## A table of mean nearest-neighbour distance and density for crystals that contain zirconium

For 9 crystals that contain zirconium, we calculate the mean nearest-neighbour distance and density with PBE, running the calculations in SIESTA, and collect the results in the table below. Unlike the other columns, the mean atomic mass needs no calculation beyond the formula itself.

```
crystal	structure	mean nearest-neighbour distance (Å)	density (g/cm³)	mean atomic mass (u)
ZrHfSnPb3O9	Cm	2.149	8.63	76.9
Zr3O	R32	2.280	6.63	72.4
Zr2HfVN4	P4mm	2.178	8.43	58.5
Sr2ZrHfO6	Pmna	2.187	6.36	54.1
Zr2TiNbSi8	Pmm2	2.559	4.79	45.7
SrZrO3	Cmcm	2.213	5.29	45.4
Li2ZrWO6	R3	1.971	5.76	38.5
ZrTi6N7	R-3m	2.143	5.66	34.0
ZrZnH6	R-3m	1.894	4.83	20.3
```

No crystal here has a density above that of ZrHfSnPb3O9, 8.63 g/cm³, and none falls below that of Zr2TiNbSi8, 4.79 g/cm³. Crystals with a higher density mostly have a higher mean atomic mass as well.

Compare ZrTi6N7 with Zr2TiNbSi8. The density is higher for ZrTi6N7, 5.66 g/cm³ against 4.79 g/cm³, and still the mean atomic mass of ZrTi6N7 is lower: 34.0 u against 45.7 u. Why is Zr2TiNbSi8 less dense than ZrTi6N7 when its atoms are heavier? Its volume per atom of 15.82 Å³ exceeds the 9.99 Å³ of ZrTi6N7, and since density is mean atomic mass divided by volume per atom, this accounts for it. Zr2TiNbSi8 and ZrZnH6 have nearly the same density, 4.79 g/cm³ and 4.83 g/cm³, but clearly different mean atomic masses, 45.7 u and 20.3 u. Split the table in two: 3 crystals contain hafnium and average a density of 7.81 g/cm³, and the remaining ones average 5.49 g/cm³. Calculations like these say nothing about whether each crystal can be made, and some of the crystals are purely theoretical.